**Crystals of space group P4/mmm: minimum direct gaps**

We calculated the minimum direct gaps of 9 crystals of space group P4/mmm. The method was r2SCAN, and the program was GPAW. Before these calculations, all structures had been relaxed with PBE. The mean atomic mass is not a calculated result. It follows directly from the chemical formula.

| crystal | minimum direct gap (eV) | mean atomic mass (u) |
|---|---|---|
| CaZr2PbO6 | 3.3 | 53 |
| ZrHfPb2O6 | 2.8 | 78 |
| CaTi2SnO6 | 2.0 | 35 |
| NaLaTi2O6 | 2.6 | 35 |
| Sr2InAgO4 | 2.1 | 58 |
| Sc3InN4 | 0.8 | 38 |
| TiSnPb2O6 | 2.2 | 68 |
| Ca2InAgO4 | 2.2 | 46 |
| Ba2InAgO4 | 2.0 | 70 |

Within this set, the minimum direct gap does not follow the mean atomic mass in any evident way. Of all crystals listed, CaZr2PbO6 has the largest minimum direct gap (3.3 eV). Sc3InN4 has the smallest minimum direct gap (0.8 eV). In the series Ca2InAgO4 2.2 eV, Sr2InAgO4 2.1 eV, Ba2InAgO4 2.0 eV, one element moves down its group. The minimum direct gap falls at each step.